For 10 crystals of the CsCl type, the Drude plasma energy and density of states near the Fermi level given here were obtained from calculations with LDA, performed in FLEUR. Structural relaxation preceded these calculations and was performed with PBE.

| crystal | Drude plasma energy (eV) | DOS within 0.2 eV of the Fermi level (states/eV per atom) |
|---|---|---|
| YMg | 3.7 | 1.29 |
| YZn | 4.1 | 1.16 |
| LuMg | 4.6 | 1.16 |
| GaCo | 4.2 | 0.65 |
| InRh | 4.8 | 0.61 |
| GaNi | 7.1 | 0.46 |
| MgPd | 7.6 | 0.42 |
| AlRh | 4.9 | 0.29 |
| MgAg | 8.4 | 0.29 |
| TiRu | 4.8 | 0.28 |

In general, the Drude plasma energy tends to be lower where the density of states near the Fermi level is higher. MgPd and TiRu do not follow the tendency. The density of states near the Fermi level is 0.42 states/eV per atom for MgPd and 0.28 states/eV per atom for TiRu, so higher for MgPd, while the Drude plasma energy of MgPd (7.6 eV) is higher than that of TiRu (4.8 eV). Of all the entries, MgAg shows the highest Drude plasma energy (8.4 eV), while YMg shows the lowest Drude plasma energy (3.7 eV).